The following table summarizes calculated change in volume per atom and density of states near the Fermi level for 12 point defects in crystals that contain niobium. The calculations employed PBEsol as implemented in Quantum ESPRESSO.

```
crystal      crystal structure                                             defect  change in volume (%)  DOS within 0.4 eV of the Fermi level (states/eV per atom)
TaNbAl6                 P4/mmm                          W-doped, cell of 32 atoms                 -0.76                                                      0.183
Ta2NbC3                 I4/mmm                          B-doped, cell of 30 atoms                  0.52                                                      0.306
HfNb2CN2                 P-3m1                                             25% Zr                  2.20                                                      0.325
Hf2NbVC4                  Pmmm                                            6.25% N                 -0.19                                                      0.342
TiNbCN                   I-4m2                                            12.5% B                  0.99                                                      0.343
NbSi2                   P6_222                                            16.7% V                 -2.03                                                      0.343
NbSiC2                    P3m1                                            6.25% N                 -0.68                                                      0.352
TaNb2CN2                  Imm2    10% Hf, +1.5% biaxial strain in the (001) plane                  0.19                                                      0.369
TaNbC                     P3m1                                              25% V                 -2.59                                                      0.412
Ti3NbSi2Ge2               Pmmm                                           12.5% Al                 -0.17                                                      0.618
Nb3W                      Pmmm  16.7% Ta, −0.8% biaxial strain in the (100) plane                 -0.06                                                      0.998
Nb3Al                    Pm-3n                                           12.5% Zn                 -0.22                                                      1.261
```

A comparison of the change in volume per atom with the density of states near the Fermi level yields no discernible pattern across this set. The 7 crystals that contain carbon have a mean density of states near the Fermi level of 0.350 states/eV per atom, compared with 0.681 states/eV per atom for the remaining entries.